Collected below are the shear modulus and Debye temperature of 14 crystals that contain indium, obtained from PET-MAD-S 1.6 calculations carried out with UPET. The column for mean atomic mass stands apart from the others, being derived from the formula rather than calculated.

```
crystal      structure  shear modulus (GPa)  mean atomic mass (u)  elastic Debye temperature (K)
Ta4InTe4Se4      F-43m                14.18                128.07                         150.00
CaMgInAgSe4        I-4                 9.60                 75.37                         163.72
La2InAu2Ge        P3m1                24.26                143.20                         183.05
LiInSe2           P3m1                13.29                 69.93                         194.27
V2In4O7          P-3m1                12.13                 51.78                         203.28
GaIn3Sb3P         Amm2                23.61                101.30                         220.47
GaIn3Cd2S8          C2                16.17                 63.96                         222.23
LuGaIn2         P4/mmm                34.06                118.58                         230.21
Al2Ga2InSb5        R3m                25.34                 91.70                         238.84
GaIn2SbAs2       I-4m2                27.08                 95.16                         240.01
GaIn5BiP5         Pmm2                25.81                 83.97                         247.47
In4AsP3           P3m1                28.72                 78.39                         269.54
Lu2InN3          P-3m1               110.95                 84.46                         449.78
Sc3AlInN5         P2/m               142.99                 34.67                         773.75
```

Crystals with a higher shear modulus tend to have a higher Debye temperature as well. The tendency is not without exceptions. Thus LuGaIn2 has a higher shear modulus than GaIn5BiP5 (34.06 GPa against 25.81 GPa), yet its Debye temperature is lower: 230.21 K compared with 247.47 K. Within this set, Sc3AlInN5 shows the highest Debye temperature and Ta4InTe4Se4 the lowest.